Below are 10 point defects in crystals that contain tin with their substitution energy, change in volume per atom and distance to the site's neighbours. We computed them with MACE-MPA-0+D3(BJ), using MACE.

| crystal | crystal structure | defect | substitution energy (eV) | change in volume (%) | mean distance to neighbours (Å) |
|---|---|---|---|---|---|
| GeSnS4 | P3m1 | Ga-doped, cell of 24 atoms | 0.095 | -2.042 | 2.47 |
| PtSnSe2S2 | P3m1 | V-doped, cell of 24 atoms | -0.572 | -3.261 | 2.47 |
| SnS2 | CdI2 type | Sb-doped, −1.6% biaxial strain in the (0001) plane, cell of 54 atoms | 0.948 | 0.151 | 2.56 |
| HfSn3S8 | Cm | Sb-doped, cell of 24 atoms | 0.932 | 0.232 | 2.60 |
| HfSnSe4 | P-3m1 | Ga-doped, cell of 24 atoms | 3.461 | -2.709 | 2.64 |
| TiNiSn | I-4m2 | Ir-doped, +0.75% biaxial strain in the (001) plane, cell of 24 atoms | -0.137 | 1.093 | 2.65 |
| Pt2Sn3S10 | C2/m | As-doped, cell of 45 atoms | 1.688 | -0.318 | 2.67 |
| Cu2ZnSnSe4 | I-4 | Sb-doped, cell of 32 atoms | 1.057 | 0.831 | 2.70 |
| Sn2SeS3 | P3m1 | Cl-doped, cell of 36 atoms | -0.377 | 1.122 | 2.77 |
| HfSn2SeS5 | P3m1 | Br-doped, cell of 36 atoms | -0.736 | 0.481 | 2.86 |

- In most cases, the crystal with the larger distance to the site's neighbours also has the larger change in volume per atom.
- The trend fails for Ga-doped HfSnSe4 and Sb-doped SnS2. Ga-doped HfSnSe4 has the larger distance to the site's neighbours of the two, 2.64 Å against 2.56 Å. Still, its change in volume per atom is smaller, at -2.709 % against 0.151 %.
- This also happens for As-doped Pt2Sn3S10 and Sb-doped HfSn3S8. As-doped Pt2Sn3S10 has the larger distance to the site's neighbours, 2.67 Å compared with 2.60 Å. Still, the change in volume per atom of As-doped Pt2Sn3S10 is smaller, -0.318 % compared with 0.232 %.
- Ga-doped HfSnSe4 and Ir-doped TiNiSn have nearly the same distance to the site's neighbours (2.64 Å and 2.65 Å). Their change in volume per atom differs clearly: -2.709 % against 1.093 %.

Each defect is neutral. The energies assume atoms are exchanged with the pure elements.